This table holds the calculated lattice parameter a, formation energy and density of 14 crystals of space group Pmm2 that contain sulfur. The calculations were done in VASP at the r2SCAN+rVV10 level. A note on the mass column. No calculation is needed for it. It comes from the chemical formula alone.

| crystal | a (Å) | formation energy (eV/atom) | mean atomic mass (u) | density (g/cm³) |
|---|---|---|---|---|
| Cr2SI2O | 3.557 | -1.137 | 67.64 | 4.84 |
| TaMoSn2S8 | 3.424 | -0.571 | 64.23 | 5.02 |
| TaWSn2S8 | 3.417 | -0.547 | 71.56 | 5.56 |
| Cr2SBr2O | 3.381 | -1.340 | 51.98 | 4.27 |
| Cr2SCl2O | 3.281 | -1.471 | 37.16 | 3.40 |
| Nb2ReMoS8 | 3.279 | -1.017 | 60.37 | 5.40 |
| W2Se3S | 3.265 | -0.691 | 106.11 | 8.79 |
| TiMo3Se4S4 | 3.263 | -0.941 | 64.99 | 5.51 |
| Nb2WMoS8 | 3.258 | -1.132 | 60.17 | 5.38 |
| TaW2MoS8 | 3.218 | -1.060 | 75.09 | 6.78 |
| NbW3S8 | 3.216 | -1.045 | 75.08 | 6.78 |
| WMo3S8 | 3.175 | -1.039 | 60.68 | 5.57 |
| ReW2MoS8 | 3.168 | -0.855 | 75.53 | 6.94 |
| ReMo3S8 | 3.168 | -0.897 | 60.88 | 5.62 |

Here is a simple series: Cr2SCl2O 3.281 Å, Cr2SBr2O 3.381 Å, Cr2SI2O 3.557 Å. Going down the group, the lattice parameter a increases every time. Now compare lattice parameter a and density. Crystals with a larger lattice parameter a mostly have a lower density. This is a tendency, not a strict rule. Here is a case that breaks the rule. W2Se3S has a lattice parameter a of 3.265 Å, WMo3S8 one of 3.175 Å. So the lattice parameter a is larger for W2Se3S. Its density is 8.79 g/cm³, though, and that is higher than 5.57 g/cm³ for WMo3S8. Another exception is TaMoSn2S8 compared with Cr2SCl2O. The lattice parameter a of TaMoSn2S8 is larger (3.424 Å vs. 3.281 Å). Its density, however, is higher (5.02 g/cm³ vs. 3.40 g/cm³). The lattice parameter a of W2Se3S is 3.265 Å. That of Nb2WMoS8 is 3.258 Å, almost the same. The density values are 8.79 g/cm³ and 5.38 g/cm³. These differ clearly. The mean lattice parameter a is 3.406 Å for the 3 crystals that contain chromium. It is 3.259 Å for the others in the table.